### Minimum direct gap, volume per atom and density for a set of crystals of space group I-4 that contain oxygen

Collected here are the minimum direct gap, volume per atom and density of 10 crystals of space group I-4 that contain oxygen, as obtained from PBE calculations in GPAW. The mean atomic mass in the table is not a result of the calculations but follows from the formula.

| crystal | minimum direct gap (eV) | volume per atom (Å³) | density (g/cm³) | mean atomic mass (u) |
|---|---|---|---|---|
| YScTa2O8 | 4.05 | 11.844 | 7.29 | 51.98 |
| LaYNb2O8 | 4.03 | 13.468 | 5.56 | 45.13 |
| BaSrZrSnO6 | 3.87 | 14.358 | 6.14 | 53.09 |
| ScZr2TaO8 | 3.81 | 11.259 | 6.59 | 44.70 |
| BaSrHfSnO6 | 3.81 | 14.312 | 7.17 | 61.81 |
| Zr2TiSiO8 | 3.39 | 10.513 | 5.09 | 32.20 |
| SrCaTiSnO6 | 2.88 | 12.560 | 5.16 | 39.03 |
| YNbSi2O8 | 2.73 | 10.212 | 4.96 | 30.50 |
| HfTiGe2O8 | 2.61 | 10.239 | 6.75 | 41.63 |
| Zr2SiPbO8 | 2.14 | 11.324 | 6.67 | 45.48 |

A tendency can be seen for the mean atomic mass to be higher in crystals whose density is higher. For HfTiGe2O8 and BaSrZrSnO6 the tendency does not hold. With 6.75 g/cm³, the density of HfTiGe2O8 is higher than the 6.14 g/cm³ of BaSrZrSnO6, yet its mean atomic mass, 41.63 u, is lower than 53.09 u. The lower density of BaSrZrSnO6 compared with HfTiGe2O8, in spite of its heavier atoms, comes from the larger space each atom takes up. With a volume per atom of 14.358 Å³ against 10.239 Å³, the volume term outweighs the mass term. A mean density of 5.57 g/cm³ is found for the 3 crystals that contain silicon, compared with 6.38 g/cm³ for the others. With 7.29 g/cm³, YScTa2O8 shows the highest density of the set, whereas YNbSi2O8, at 4.96 g/cm³, shows the lowest density.

It should be kept in mind that such calculations say nothing about whether every one of these crystals can be made. Some exist only on paper.